Here we collect the lattice parameter a and density of 13 crystals of space group I-42m that contain lead. The values come from calculations with r2SCAN, run in VASP. The mean atomic mass comes from the chemical formula, not from the calculations.

| crystal | a (Å) | density (g/cm³) | mean atomic mass (u) |
|---|---|---|---|
| Cu2HgPbTe4 | 6.2969 | 7.0 | 130.66 |
| ZnAg2PbS4 | 5.5925 | 5.4 | 77.07 |
| NaLaPb2O6 | 5.8067 | 7.7 | 67.23 |
| Na2SrPbS4 | 7.3566 | 3.7 | 58.63 |
| SrNb2PbO6 | 5.7041 | 7.2 | 57.66 |
| SrZr2PbO6 | 5.7923 | 6.8 | 57.33 |
| HfAl2PbO6 | 5.2249 | 8.6 | 53.56 |
| CaZr2PbO6 | 5.7163 | 6.4 | 52.57 |
| Si7Pb | 5.6078 | 3.8 | 50.47 |
| Al2SnPbO6 | 5.3226 | 7.5 | 47.59 |
| ZrAl2PbO6 | 5.2294 | 7.2 | 44.84 |
| CaTi2PbO6 | 5.4635 | 6.2 | 43.90 |
| TiAl2PbO6 | 5.2409 | 6.7 | 40.50 |

In most cases, a larger lattice parameter a comes with a higher mean atomic mass. An exception is SrZr2PbO6. Its lattice parameter a of 5.7923 Å is larger than the 5.5925 Å of ZnAg2PbS4. Its mean atomic mass of 57.33 u is lower than the 77.07 u of ZnAg2PbS4. A mean lattice parameter a of 6.2843 Å holds for the 3 crystals that contain strontium. The other crystals have a mean lattice parameter a of 5.5502 Å.